# Computed distance to the site's neighbours and change in volume per atom for point defects in crystals that contain cadmium

For 7 point defects in crystals that contain cadmium, the distance to the site's neighbours and change in volume per atom were calculated with MS2 using GPAW 26.7.0, and the results are collected in the table below.

| crystal | crystal structure | defect | mean distance to neighbours (Å) | change in volume (%) |
|---|---|---|---|---|
| Cd4Te2SeS | Pmm2 | 25% Ag | 2.66 | -3.81 |
| Cd2AsCl | P3m1 | 25% Cu, −1.2% biaxial strain in the (0001) plane | 2.57 | -1.29 |
| CdTe | zinc blende | 25% Nb | 2.77 | -0.07 |
| Zn3Cd3SeS5 | P3m1 | Bi-doped, cell of 36 atoms | 2.77 | 1.94 |
| Zn4CdSe2S3 | R3m | Br-doped, cell of 30 atoms | 2.68 | 2.67 |
| CdO | zinc blende | 25% Y | 2.15 | 3.56 |
| Cd4SeS3 | P3m1 | 25% In | 2.60 | 3.99 |

The mean distance to the site's neighbours is 2.68 Å for the 4 crystals that contain sulfur and 2.50 Å for those that do not. The distance to the site's neighbours does not appear to follow the change in volume per atom in any consistent way across this set of crystals.